Change in volume per atom and distance to the site's neighbours of point defects in crystals that contain silicon

Listed here are 7 point defects in crystals that contain silicon together with their change in volume per atom and distance to the site's neighbours, each obtained from a PBE calculation in VASP.

| crystal | crystal structure | defect | change in volume (%) | mean distance to neighbours (Å) |
|---|---|---|---|---|
| LaSi | Cmcm | 25% Zr | −7.2 | 3.3336 |
| MoSiC2 | P6_3mc | 25% Ta | 1.5 | 2.0778 |
| SiSn | R3m | 5% Bi | 0.8 | 2.8425 |
| HfSi4C5 | I-4 | B-doped, cell of 40 atoms | 1.1 | 2.0241 |
| TiPtSi | half-Heusler | 12.5% Mn | −0.2 | 2.5544 |
| SiC | P6_3mc | 5.56% P | −0.6 | 1.8299 |
| Si3Ge4Sn | Pmm2 | 25% As | 1.4 | 2.6026 |

The change in volume per atom ranges from −7.2 % for LaSi with 25% Zr to 1.5 % for MoSiC2 with 25% Ta. The distance to the site's neighbours does not follow the change in volume per atom in any clear way here.